Results for point defects in crystals that contain germanium: density of states near the Fermi level, change in volume per atom and distance to the site's neighbours

The table below holds the density of states near the Fermi level, change in volume per atom and distance to the site's neighbours of 13 point defects in crystals that contain germanium, obtained from PBEsol calculations performed in VASP.

```
crystal,crystal structure,defect,DOS within 0.4 eV of the Fermi level (states/eV per atom),change in volume (%),mean distance to neighbours (Å)
Ni3Pd3Si2Ge,P-6,25% In,0.372,4.47,2.5720
SiGe2Pb,R3m,"Ga-doped, cell of 28 atoms",0.168,0.02,2.4975
Si2GeSn,R3m,"14.3% Sb, −2.4% biaxial strain in the (0001) plane",0.213,1.11,2.6937
MoGe2,Pnma,12.5% Si,0.140,-1.20,2.7458
BaMgAgGe2,I-4m2,"Sn-doped, cell of 25 atoms",0.283,1.81,2.8107
GeSn,C2/m,"16.7% Si, +4.5% biaxial strain in the (010) plane",0.428,-1.68,2.9097
Ti4AlGeC2,P-6m2,"As-doped, cell of 32 atoms",0.404,-0.13,2.8790
BeGeAs2,R3m,"Si-doped, cell of 28 atoms",0.073,-0.64,2.3829
Ca2GeSn,Amm2,25% In,0.432,0.38,2.7403
Pd2SiGe,Pmc2_1,12.5% Bi,0.297,2.64,2.7754
Ru5Si4Ge,R-3m,8.33% Al,0.172,0.14,2.5616
Si5GeC4,I-4m2,25% P,0.117,22.59,2.2143
Si7Ge3Sn2,P3m1,"P-doped, cell of 36 atoms",0.171,-0.34,2.4565
```

With 0.432 states/eV per atom, Ca2GeSn with 25% In shows the highest density of states near the Fermi level. Si-doped BeGeAs2 shows the lowest, with 0.073 states/eV per atom. In most cases, the density of states near the Fermi level is higher where the distance to the site's neighbours is larger. MoGe2 with 12.5% Si departs from this trend: its distance to the site's neighbours of 2.7458 Å exceeds the 2.5720 Å of Ni3Pd3Si2Ge with 25% In, yet its density of states near the Fermi level of 0.140 states/eV per atom is lower than the 0.372 states/eV per atom of Ni3Pd3Si2Ge with 25% In. The distance to the site's neighbours of MoGe2 with 12.5% Si, 2.7458 Å, is close to that of Ca2GeSn with 25% In, 2.7403 Å. Their densities of states near the Fermi level, 0.140 states/eV per atom and 0.432 states/eV per atom, are not.